Crystals of 5 elements: minimum optical phonon frequency, volume per atom, Young's modulus and maximum zone-centre phonon frequency without LO shift

Minimum optical phonon frequency, volume per atom, Young's modulus and maximum zone-centre phonon frequency without LO shift, calculated with PET-OMat-S in UPET, for 8 crystals of 5 elements. Values are below.

| crystal | structure | min. optical phonon at Γ (cm⁻¹) | volume per atom (Å³) | Young's modulus (GPa) | max. phonon at Γ, no LO shift (cm⁻¹) |
|---|---|---|---|---|---|
| Zn2Hg6Te6SeS | R3m | 12.38 | 32.86 | 37.43 | 243.2 |
| GaCuHg2Se3S | Cm | 31.41 | 25.48 | 52.95 | 282.2 |
| TiAlIn4As5P | Cm | 42.72 | 27.24 | 58.79 | 313.6 |
| NaLi2ZrCuSe4 | P-42m | 62.23 | 26.71 | 20.95 | 361.6 |
| Sr2CaMgCu4As4 | C2/m | 63.69 | 20.58 | 90.27 | 233.1 |
| Nb3Ni3Si2GeSn | Pm | 77.28 | 15.86 | 142.59 | 454.6 |
| YSc8AlGa2N12 | C2/m | 86.05 | 11.33 | 319.75 | 641.6 |
| Ni2PdRuSi2Ge2 | Pm | 106.09 | 14.04 | 171.16 | 379.1 |

Crystals with a larger volume per atom mostly have a lower minimum optical phonon frequency. Not without exceptions. Compare TiAlIn4As5P and GaCuHg2Se3S. TiAlIn4As5P has the larger volume per atom, 27.24 Å³ against 25.48 Å³. But its minimum optical phonon frequency is higher, 42.72 cm⁻¹ against 31.41 cm⁻¹.